**Crystals of two elements: minimum direct gaps**

Listed below are the minimum direct gaps of 11 crystals of two elements, as calculated in VASP with LDA. Prior to these calculations, the crystal structures were relaxed with PBEsol. Unlike the other columns, the mean atomic mass is not calculated but is determined by the formula alone.

```
crystal	structure	minimum direct gap (eV)	mean atomic mass (u)
HfO2	P2_1/c	3.94	70.2
TiO2	P2_1/c	2.22	26.6
BaCl2	P-62m	4.25	69.4
ZrO2	P4_2/nmc	4.07	41.1
K2S3	Cmc2_1	1.26	34.9
TeO2	P4_12_12	2.94	53.2
TiO2	Pbca	2.26	26.6
CuP2	P2_1/c	0.82	41.8
CuCl	I4_1/amd	1.47	49.5
GeTe	R3m	0.50	100.1
GeO2	P3_221	3.31	34.9
```

There is no evident relation in this table between the mean atomic mass of a crystal and its minimum direct gap. With values of 41.1 u and 41.8 u, ZrO2 and CuP2 are nearly alike in mean atomic mass, whereas their minimum direct gap of 4.07 eV and 0.82 eV sets them clearly apart. Of the crystals in the table, BaCl2 has the largest minimum direct gap (4.25 eV) and GeTe the smallest (0.50 eV).